For 8 films that contain indium, we worked out the band gap, ionisation energy and electron affinity. The method was PBEsol, and the program was VASP 6.6.1. The table shows the values. The relaxation of the structures was done beforehand, with r2SCAN.

| crystal | crystal structure | film | band gap (eV) | ionisation energy (eV) | electron affinity (eV) |
|---|---|---|---|---|---|
| InGaZnO4(11-20) | R3m | 8.2 Å | 1.4 | 6.03 | 4.67 |
| Al2GaInN4(100) | I-4 | 11.3 Å | 0.5 | 4.92 | 4.46 |
| InAs(001) | Pa-3 | 11.3 Å | 0.3 | 4.79 | 4.44 |
| In6SbAs2P3(10-10) | P31m | 19.5 Å | 0.5 | 4.79 | 4.34 |
| AlGa2In2Sb5(11-20) | R3m | 9.0 Å | 0.7 | 4.66 | 3.96 |
| InSb(110) | zinc blende | 7.0 Å | 0.2 | 4.64 | 4.41 |
| ScInN2(11-20) | P3m1 | 5.3 Å | 0.9 | 4.43 | 3.56 |
| Sc2InN3(010) | Immm | 9.2 Å | 1.1 | 4.10 | 2.97 |

We see no clear link between the band gap and the electron affinity here. The band gap is largest for InGaZnO4(11-20), at 1.4 eV. It is smallest for InSb(110), at 0.2 eV. We split the table into two groups. The 3 crystals that contain antimony have a mean band gap of 0.5 eV. The others average 0.8 eV.